Films with (110) faces: calculated density of states near the Fermi level, work function and mean nearest-neighbour distance

Using PBE within GPAW 26.7.0, we calculated the density of states near the Fermi level, work function and mean nearest-neighbour distance of 12 films with (110) faces. The results are collected in the table.

```
crystal         crystal structure                     film  DOS within 0.2 eV of the Fermi level (states/eV per atom)  work function (eV)  mean nearest-neighbour distance (Å)
InAu(110)                  P4/mmm                   10.7 Å                                                      0.329                4.39                                2.977
LaBi(110)               rock salt                   14.1 Å                                                      0.275                3.47                                3.272
ScTiRu2(110)                    –   9 Å, Ti at the surface                                                      0.864                4.37                                2.611
Al2CoNi(110)                 Pmm2                    6.5 Å                                                      1.004                4.55                                2.433
Fe3Ru2(110)                     –  10 Å, Ru at the surface                                                      1.222                5.14                                2.450
Li9Al4(110)                   P-1                   13.0 Å                                                      0.408                3.68                                2.700
WMoSi2Ge2(110)               C2/m                    6.1 Å                                                      0.676                4.86                                2.575
V(110)                          –   11 Å, V at the surface                                                      1.714                4.77                                2.527
FeRu(110)               CsCl type                    8.4 Å                                                      1.505                4.80                                2.533
CoNiSi4(110)             I4_1/amd                    3.8 Å                                                      0.511                4.64                                2.304
Ti2AlCu(110)                 Pmmm                    4.7 Å                                                      1.371                4.51                                2.597
TiRu(110)               CsCl type                    6.5 Å                                                      0.769                4.55                                2.621
```

A larger mean nearest-neighbour distance is, for the most part, accompanied by a smaller work function. One departure from the trend concerns WMoSi2Ge2(110) and Al2CoNi(110): the mean nearest-neighbour distance of WMoSi2Ge2(110) is larger (2.575 Å versus 2.433 Å), yet its work function (4.86 eV) is larger than that of Al2CoNi(110) (4.55 eV).